Volume per atom and density of states near the Fermi level for crystals of space group P4/mmm that contain nitrogen

This page gathers volume per atom and density of states near the Fermi level for 7 crystals of space group P4/mmm that contain nitrogen. None of these numbers are measured. They come from r2SCAN calculations run in the unnamed code.

```
crystal	volume per atom (Å³)	DOS within 0.2 eV of the Fermi level (states/eV per atom)
TiTaCN	10.35	0.33
ZrNbMo2N4	10.74	0.63
HfMoN2	10.88	0.62
Zr2CN	12.56	0.24
Li5TiAs2N	13.70	0.11
Li5HfAs2N	14.92	0.07
Li5ZrAs2N	15.24	0.07
```

The volume per atom ranges from 10.35 Å³ for TiTaCN up to 15.24 Å³ for Li5ZrAs2N. Crystals with a higher density of states near the Fermi level tend to have a smaller volume per atom, though not in every case. Not every pair follows this. For ZrNbMo2N4 the density of states near the Fermi level is 0.63 states/eV per atom and the volume per atom is 10.74 Å³. For TiTaCN they are 0.33 states/eV per atom and 10.35 Å³. So the higher density of states near the Fermi level here comes with the larger volume per atom. Averaged over the 3 crystals that contain lithium, the volume per atom is 14.62 Å³, compared with 11.13 Å³ for the rest.